### Computed effective hole mass, density and band gap for crystals of space group Imm2

In VASP, with PBEsol, the effective hole mass, density and band gap were calculated for 14 crystals of space group Imm2, and the table reports the results.

```
crystal        hole mass (mₑ)  density (g/cm³)  band gap (eV)
MgSc2SnO6               1.169            4.592          1.544
Mg2Sn3O5                0.697            4.962          1.234
Si3Sn3N8                0.723            6.114          1.475
Ga5As2P3                0.163            4.661          1.141
TiSiGeSnO8              1.538            5.500          1.815
MgCd2S3                 0.443            3.983          1.676
Al4GaP4N                0.440            2.884          0.445
Mg3Pb5O8                2.245            6.847          2.120
Al5AsP4                 0.438            2.648          1.286
Mg5ZnHg2Se4S4           0.380            4.375          1.259
B3SbAsP                 0.238            5.060          0.429
ZrHfSiGeO8              1.616            6.507          1.441
Nb2Sn2Pb4O13            1.157            8.132          1.408
MgCd2Te3                0.235            5.154          1.195
```

The effective hole mass and the band gap tend to rise together: crystals with a larger effective hole mass mostly show a larger band gap. With an effective hole mass of 1.616 mₑ, ZrHfSiGeO8 exceeds MgCd2S3 (0.443 mₑ) in this respect, yet the band gap of ZrHfSiGeO8, 1.441 eV, is smaller than that of MgCd2S3, 1.676 eV. Another exception is Mg2Sn3O5 compared with Al5AsP4. Although the effective hole mass of Mg2Sn3O5 is larger (0.697 mₑ versus 0.438 mₑ), its band gap (1.234 eV) is smaller than that of Al5AsP4 (1.286 eV).